Calculated maximum atomic spin moment and mean nearest-neighbour distance for films that contain sulfur

This table covers 6 films that contain sulfur. The columns give maximum atomic spin moment and mean nearest-neighbour distance, calculated with PBEsol using Quantum ESPRESSO 7.5.

\begin{tabular}{lrrrr}
\hline
crystal & crystal structure & film & max. spin moment of an atom (μB) & mean nearest-neighbour distance (Å) \\
\hline
BaMoS3(10-10) & P6\_3/mmc & 11.5 Å & 0.8 & 2.570 \\
CrCuS2(11-20) & R3m & 5.2 Å & 2.7 & 2.231 \\
Mn2SeS(11-20) & P3m1 & 8.0 Å & 4.1 & 2.382 \\
MnS2(001) & Pa-3 & 5.4 Å & 2.7 & 2.212 \\
KCrS2(11-20) & R-3m & 5.4 Å & 2.6 & 2.469 \\
V5S2O8(100) & – & 11 Å, S at the surface & 0.9 & 1.897 \\
\hline
\end{tabular}

No clear pattern links the maximum atomic spin moment to the mean nearest-neighbour distance in this set.